Results for crystals that contain antimony: formation energy, density and volume per atom

Listed below are the formation energy, density and volume per atom of 9 crystals that contain antimony, as calculated with PBE using SIESTA.

| crystal | structure | formation energy (eV/atom) | density (g/cm³) | volume per atom (Å³) |
|---|---|---|---|---|
| Na4PtRuSb4 | C2/m | -0.231 | 5.6 | 25.978 |
| InAlSb2 | P3m1 | -0.136 | 4.8 | 33.375 |
| PdSb | NiAs type | -0.361 | 8.8 | 21.470 |
| AlGa4Sb3P2 | R3m | -0.196 | 4.5 | 26.770 |
| Ga6Sb3AsP2 | P31m | -0.208 | 4.8 | 26.278 |
| Cu5HgSbO6 | P-31c | -0.587 | 7.3 | 12.878 |
| AlB5Sb6 | Cm | 0.361 | 5.5 | 20.540 |
| Nb3Sb | Pm-3n | -0.257 | 8.9 | 18.734 |
| AlIn2Sb3 | P3m1 | -0.139 | 5.0 | 34.689 |

The largest volume per atom in the table is found for AlIn2Sb3, at 34.689 Å³, and the smallest for Cu5HgSbO6, at 12.878 Å³. The volumes per atom and densities in the table are broadly anticorrelated: crystals with a larger volume per atom mostly show a lower density. Counter to this tendency, the density of AlIn2Sb3 (5.0 g/cm³) is higher than that of AlGa4Sb3P2 (4.5 g/cm³), even though the volume per atom of AlIn2Sb3 is larger (34.689 Å³ vs 26.770 Å³). The larger volume per atom of AlIn2Sb3 is outweighed by the greater mean mass of its atoms, 104 u compared with 73 u for AlGa4Sb3P2, so that AlIn2Sb3 is the denser of the two.